## Results for films with (11-20) faces: work function and density of states near the Fermi level

For this sheet I ran WC calculations in GPAW 26.7.0 on 12 films with (11-20) faces. The table gives the resulting work function and density of states near the Fermi level. The structures used here had already been relaxed with PBE.

| crystal | crystal structure | film | work function (eV) | DOS within 0.2 eV of the Fermi level (states/eV per atom) |
|---|---|---|---|---|
| Y3Ga4Si2(11-20) | – | 13 Å, Si at the surface | 4.100 | 0.475 |
| Fe2TeSe(11-20) | P-6m2 | 8.0 Å | 4.897 | 1.548 |
| Y3Ga4Pb2(11-20) | – | 13 Å, Pb at the surface | 4.019 | 0.479 |
| Pd2BiSb(11-20) | P-6m2 | 10.5 Å | 4.513 | 0.532 |
| AlInSbAs(11-20) | R3m | 7.9 Å | 3.953 | 0.268 |
| Al4CoRh(11-20) | R-3m | 8.1 Å | 4.510 | 0.469 |
| SnGeSiC(11-20) | R3m | 9.4 Å | 4.543 | 0.330 |
| TaNbC2(11-20) | P-6m2 | 7.4 Å | 4.146 | 0.544 |
| YGa2(11-20) | – | 13 Å, Ga at the surface | 4.287 | 0.638 |
| CoPtO2(11-20) | R-3m | 4.3 Å | 4.720 | 0.890 |
| WSiC2(11-20) | R3m | 9.3 Å | 4.690 | 0.401 |
| Li2Y3Ga4(11-20) | – | 13 Å, Li at the surface | 3.581 | 0.800 |

Among these crystals, the work function of Fe2TeSe(11-20) is largest, at 4.897 eV, while that of Li2Y3Ga4(11-20) is smallest, at 3.581 eV. Knowing the work function of a crystal in this table tells me little about its density of states near the Fermi level. Split into two groups, the table gives a mean work function of 3.997 eV for the 4 crystals that contain yttrium and 4.497 eV for all others.